# Formation energy, elastic constant C44 and elastic constant C13 of crystals of space group P-6m2

Here 13 crystals of space group P-6m2 appear with their formation energy, elastic constant C44 and elastic constant C13, each computed with PET-OMAD-S using UPET.

```
crystal    formation energy (eV/atom)  C44 (GPa)  C13 (GPa)
Zr3WN4                         −1.498     138.24      167.1
Ta2Nb2VN5                      −1.334     188.28      154.8
TaNbIr6                        −0.659     150.56      181.3
Sc2CuSnN4                      −0.610      49.78      113.4
TiAlWC                         −0.494     127.57      103.5
HfAlWC                         −0.407     126.43      117.6
ZrAlWC                         −0.407     120.73      112.0
BaAlSi                         −0.391      35.10       21.6
Ga2CuSiN4                      −0.292      62.92      111.9
Sn2SbI                         −0.201      22.80       28.3
LuMg6Sc                        −0.012      21.59       17.1
Al5Hg                           0.089       5.50       59.4
InCuAg2                         0.133      41.49       70.8
```

A higher elastic constant C13 tends to go with a higher elastic constant C44. Sc2CuSnN4 breaks the pattern relative to TiAlWC. Its elastic constant C13 is higher (113.4 GPa against 103.5 GPa), and still its elastic constant C44 is lower (49.78 GPa against 127.57 GPa). The 4 crystals that contain nitrogen have a mean elastic constant C13 of 136.8 GPa, the others one of 79.1 GPa. TaNbIr6 has the highest elastic constant C13 in the table, 181.3 GPa, and LuMg6Sc the lowest, 17.1 GPa.